# Table of formation energy and mean nearest-neighbour distance for crystals of space group Cm that contain tin

The table lists the formation energy and mean nearest-neighbour distance of 7 crystals of space group Cm that contain tin, calculated with r2SCAN in VASP 6.6.1. The mean atomic mass follows from the formula alone and was not calculated.

| crystal | formation energy (eV/atom) | mean nearest-neighbour distance (Å) | mean atomic mass (u) |
|---|---|---|---|
| GeSnSb2TeSe4 | -0.209 | 2.6829 | 97.6 |
| Si8GeSn2C | 0.347 | 2.2793 | 45.6 |
| Sn2Bi2Se5 | -0.385 | 2.8057 | 116.7 |
| Si4GeSn7C4 | 0.254 | 2.2136 | 66.5 |
| Si2Sn | 0.146 | 2.4310 | 58.3 |
| Si2Ge3Sn | 0.063 | 2.4305 | 65.5 |
| Ge3Sn | 0.067 | 2.5216 | 84.1 |

The formation energy ranges from -0.385 eV/atom for Sn2Bi2Se5 to 0.347 eV/atom for Si8GeSn2C. Crystals with a larger mean nearest-neighbour distance mostly have a lower formation energy. Compare Si8GeSn2C and Si4GeSn7C4: the mean nearest-neighbour distance of Si8GeSn2C is larger (2.2793 Å against 2.2136 Å), but its formation energy is higher (0.347 eV/atom against 0.254 eV/atom). The formation energy averages 0.202 eV/atom among the 4 crystals that contain silicon and -0.176 eV/atom among the rest.

Some of these crystals exist only on paper, and calculations like these cannot tell whether all of them can be made.